The table below gives the density and volume per atom for 12 elemental crystals. All numbers come from PBEsol+D4 calculations run in VASP.

```
crystal	structure	density (g/cm³)	volume per atom (Å³)
F	C2/c	2.01	15.66
Cs	hcp	2.09	105.42
Al	fcc	2.83	15.85
Ti	hcp	4.81	16.52
Ti	P6/mmm	4.89	16.26
I	Cmce	5.71	36.92
Ge	I4_1/amd	6.72	17.95
Te	C2/m	6.99	30.31
Te	R-3m	7.02	30.19
Tc	hcp	11.65	13.82
Au	Pm-3m	17.09	19.14
W	bcc	19.64	15.54
```

Cs has a volume per atom of 105.42 Å³. This is the largest volume per atom in the table. Tc has the smallest volume per atom, at 13.82 Å³. The volume per atom does not show a clear connection to the density here. Density is the mean atomic mass divided by the volume per atom. With the mass in u and the volume in Å³, we multiply by 1.6605 to get g/cm³. F has a volume per atom of 15.66 Å³, and W has 15.54 Å³. These are nearly the same. Their values of density, 2.01 g/cm³ and 19.64 g/cm³, are clearly different.